# Calculated bulk modulus and volume per atom for crystals of space group P4/mmm

Table of bulk modulus and volume per atom for 12 crystals of space group P4/mmm. The calculations were done in UPET with PET-OMat-S.

```
crystal     bulk modulus (GPa)  volume per atom (Å³)
MgVPI                       59                21.494
Mn2AlCo4Ge                 218                11.641
Al4Co2NiIr                 180                12.345
YAlN2                      176                12.218
TiAl                       110                16.231
LaCoNiGe2                  103                17.415
NbCo2Ru                    224                13.047
Al2RhIr                    209                13.607
Fe3Pd2Pt                   154                13.859
Co2NiRu                    174                11.590
FeCoNi5Pt                  181                11.583
Mg6Zn2GaN                   41                20.757
```

MgVPI comes out with the largest volume per atom, 21.494 Å³. The smallest volume per atom belongs to FeCoNi5Pt, at 11.583 Å³. Volume per atom and bulk modulus tend to move in opposite directions here: where the volume per atom is larger, the bulk modulus is mostly lower.

Not every pair follows it. For NbCo2Ru the volume per atom is 13.047 Å³ and for Co2NiRu it is 11.590 Å³, but the bulk modulus of NbCo2Ru (224 GPa) is higher than that of Co2NiRu (174 GPa). The 6 crystals that contain cobalt have a mean volume per atom of 12.937 Å³. For the others the mean is 16.361 Å³.